### Maximum atomic spin moment and maximum gap near the Fermi level, computed for point defects in crystals that contain oxygen

Calculations with r2SCAN in the unnamed code gave the maximum atomic spin moment and maximum gap near the Fermi level of 10 point defects in crystals that contain oxygen shown in the table. Input structures: relaxed with LDA.

| crystal | crystal structure | defect | max. spin moment of an atom (μB) | max. gap near the Fermi level (eV) |
|---|---|---|---|---|
| Ti2NbVO8 | Cm | Zr-doped, cell of 36 atoms | 1.296 | 2.450 |
| La2O3 | C2/m | N-doped, −2.4% biaxial strain in the (10-10) plane, cell of 40 atoms | 0.656 | 2.623 |
| ZrO2 | P4_2/nmc | N-doped, cell of 24 atoms | 0.564 | 2.717 |
| ZrTiO4 | I-4m2 | Sc-doped, −1% biaxial strain in the (001) plane, cell of 30 atoms | 0.210 | 2.979 |
| ZrGeO4 | F222 | N-doped, +1.5% biaxial strain in the (110) plane, cell of 30 atoms | 0.523 | 2.985 |
| BaSrTiSnO6 | Pmm2 | H interstitial, cell of 31 atoms | 0.336 | 3.245 |
| SiO2 | P3_121 | H interstitial, cell of 28 atoms | 0.077 | 3.732 |
| Ba3GeO5 | I4/mcm | Ba vacancy (8-fold site), cell of 35 atoms | 0.517 | 4.009 |
| YScAl2O6 | R3 | Hg-doped, cell of 40 atoms | 0.149 | 4.012 |
| La3LuO6 | Cm | La vacancy (site 3 of 3), cell of 29 atoms | 0.411 | 4.025 |

The largest maximum gap near the Fermi level in the table is that of the La vacancy in La3LuO6 (4.025 eV), the smallest that of Zr-doped Ti2NbVO8 (2.450 eV). In most cases, the larger the maximum gap near the Fermi level, the smaller the maximum atomic spin moment. The Ba vacancy in Ba3GeO5 departs from the tendency relative to Sc-doped ZrTiO4: maximum gap near the Fermi level 4.009 eV against 2.979 eV, maximum atomic spin moment 0.517 μB against 0.210 μB. Its maximum atomic spin moment is thus larger although its maximum gap near the Fermi level is larger. The 3 crystals that contain titanium have a mean maximum gap near the Fermi level of 2.891 eV. For the others, the mean is 3.443 eV.